Listed here are 9 point defects in crystals that contain iodine with their maximum gap near the Fermi level and defect formation energy. These are calculated values, obtained with r2SCAN+D3(BJ) in VASP 6.6.1, not measurements.

| crystal | crystal structure | defect | max. gap near the Fermi level (eV) | defect formation energy (eV) |
|---|---|---|---|---|
| BiI | C2/m | I vacancy (site 1 of 2), cell of 23 atoms | 0.4 | 1.33 |
| SbSI | Pnma | Sb-on-S antisite, cell of 24 atoms | 0.9 | 1.85 |
| ZrIN | R-3m | Zr vacancy, cell of 23 atoms | 1.1 | 10.47 |
| BiSeI | Pnma | Se interstitial, cell of 25 atoms | 1.3 | 1.45 |
| BiSI | Pnma | I-on-Bi antisite, cell of 24 atoms | 1.3 | 2.87 |
| Cd2I3Cl | R-3m | Cd interstitial, cell of 25 atoms | 1.3 | 1.60 |
| SbSeI | Pnma | Se vacancy, cell of 23 atoms | 1.6 | 1.47 |
| ZrI2Cl2 | P2/c | Cl vacancy, cell of 29 atoms | 1.7 | 3.99 |
| Mg3ICl5 | P31m | Cl interstitial, cell of 28 atoms | 4.0 | 1.62 |

Knowing the defect formation energy of a crystal here tells one little about its maximum gap near the Fermi level. The highest defect formation energy in the table belongs to the Zr vacancy in ZrIN (10.47 eV). The lowest defect formation energy belongs to the I vacancy in BiI (1.33 eV). The defect formation energy hardly differs between the Cd interstitial in Cd2I3Cl and the Cl interstitial in Mg3ICl5, at 1.60 eV and 1.62 eV. Their maximum gaps near the Fermi level, 1.3 eV and 4.0 eV, differ clearly.